Computed volumes per atom across crystals that contain indium

We calculated the volumes per atom for 12 crystals that contain indium using SevenNet-0 in SevenNet, and the results are gathered in the table. The mean atomic mass is not a calculated result. It follows directly from the chemical formula.

| crystal | structure | volume per atom (Å³) | mean atomic mass (u) |
|---|---|---|---|
| KInSe2 | I-42d | 33.85 | 78 |
| In4SbAs2P | P-42m | 30.43 | 95 |
| AlIn3Sb3As | Pmmm | 26.50 | 101 |
| Al2InBSb2P2 | Pmm2 | 23.06 | 61 |
| In2AsN | P-4m2 | 22.39 | 80 |
| ScAlGaInS6 | R3 | 20.02 | 45 |
| ZrHfIn2Si2 | P-3m1 | 19.48 | 93 |
| AlIn3Ni2Cu2 | I4mm | 15.50 | 77 |
| ZnIn2SnO6 | P-6m2 | 13.21 | 51 |
| InCuIr4O8 | F-43m | 12.41 | 77 |
| ScGa2In3N6 | C2/m | 11.86 | 51 |
| Li2VInO4 | P2/m | 10.50 | 30 |

Of all entries, KInSe2 has the largest volume per atom (33.85 Å³) and Li2VInO4 has the smallest volume per atom (10.50 Å³). Looking down the table, you will see that a larger volume per atom mostly comes with a higher mean atomic mass, although not in every case. A case that breaks the pattern is InCuIr4O8. Its mean atomic mass of 77 u is higher than the 45 u of ScAlGaInS6, and yet its volume per atom, at 12.41 Å³, is smaller than the 20.02 Å³ of ScAlGaInS6. The same kind of exception appears for ZrHfIn2Si2 and Al2InBSb2P2. The mean atomic mass of ZrHfIn2Si2 is higher (93 u against 61 u for Al2InBSb2P2), and still its volume per atom is smaller, with 19.48 Å³ compared with 23.06 Å³. KInSe2 and InCuIr4O8 are almost equal in mean atomic mass, at 78 u and 77 u. In volume per atom they are clearly apart, at 33.85 Å³ and 12.41 Å³.

Not every crystal here has been made, and these calculations cannot tell which ones can be. Some exist only on paper.